Results for crystals that contain nickel: mean nearest-neighbour distance and formation energy

The table lists mean nearest-neighbour distance and formation energy for 16 crystals that contain nickel, calculated with PBE in VASP.

```
crystal	structure	mean nearest-neighbour distance (Å)	formation energy (eV/atom)
NiRu2Mo	P-6m2	2.61	0.1171
MnNi	R-3m	2.47	0.0945
Ni5Pd	P-6m2	2.49	0.0831
NiRuSi	half-Heusler	2.39	0.0529
Fe7Ni	Im-3m	2.47	0.0105
NiIrSi	half-Heusler	2.40	0.0079
NiP2S4	C2/m	2.20	-0.0112
Co2NiPdPt2	C2/m	2.63	-0.0539
Ni3Cu3Sn2	R-3m	2.59	-0.0616
MnNi4Pt2Ru	Pmm2	2.58	-0.0747
ZrNiSi2Ge2	F222	2.69	-0.1098
FeCoNi2B4	Cm	1.95	-0.3198
Co2NiRuSi4	R-3m	2.42	-0.4063
Ni3PdSiGe	P2_1/m	2.37	-0.4126
Al4Co3Ni	R3	2.39	-0.4792
Zr2InNi2	P4/mbm	2.67	-0.5222
```

This table shows no consistent relation between the mean nearest-neighbour distance and the formation energy.